Computed Poisson's ratio and Young's modulus across crystals of space group C2/m that contain oxygen

For 12 crystals of space group C2/m that contain oxygen, the Poisson's ratio and Young's modulus were calculated with MACE-MPA-0+D3(BJ) using MACE 0.3.16, and the table gives the results.

```json
[
  {"crystal": "Ca2MgHg3O6", "Poisson's ratio": 0.383, "Young's modulus (GPa)": 55.29},
  {"crystal": "CaMg2Hg3O6", "Poisson's ratio": 0.362, "Young's modulus (GPa)": 73.24},
  {"crystal": "La2YCu3O6", "Poisson's ratio": 0.365, "Young's modulus (GPa)": 88.80},
  {"crystal": "GaIn3Cu4O8", "Poisson's ratio": 0.367, "Young's modulus (GPa)": 98.82},
  {"crystal": "ScInCu2O4", "Poisson's ratio": 0.373, "Young's modulus (GPa)": 98.83},
  {"crystal": "MgZnH4O4", "Poisson's ratio": 0.249, "Young's modulus (GPa)": 107.02},
  {"crystal": "LaLuO3", "Poisson's ratio": 0.355, "Young's modulus (GPa)": 112.91},
  {"crystal": "Ba2TaBiO6", "Poisson's ratio": 0.359, "Young's modulus (GPa)": 113.23},
  {"crystal": "Sr2TaBiO6", "Poisson's ratio": 0.339, "Young's modulus (GPa)": 124.22},
  {"crystal": "Ca2TaBiO6", "Poisson's ratio": 0.337, "Young's modulus (GPa)": 136.12},
  {"crystal": "ScGaO3", "Poisson's ratio": 0.307, "Young's modulus (GPa)": 178.40},
  {"crystal": "Zn2Al2GaInO8", "Poisson's ratio": 0.304, "Young's modulus (GPa)": 205.23}
]
```

- As the Poisson's ratio increases, the Young's modulus mostly decreases.
- Compare ScInCu2O4 with CaMg2Hg3O6: the Poisson's ratio is 0.373 against 0.362, while the Young's modulus is 98.83 GPa against 73.24 GPa, so ScInCu2O4 has the higher Young's modulus despite the higher Poisson's ratio.
- Of all entries, Ca2MgHg3O6 reaches the highest Poisson's ratio (0.383) and MgZnH4O4 the lowest (0.249).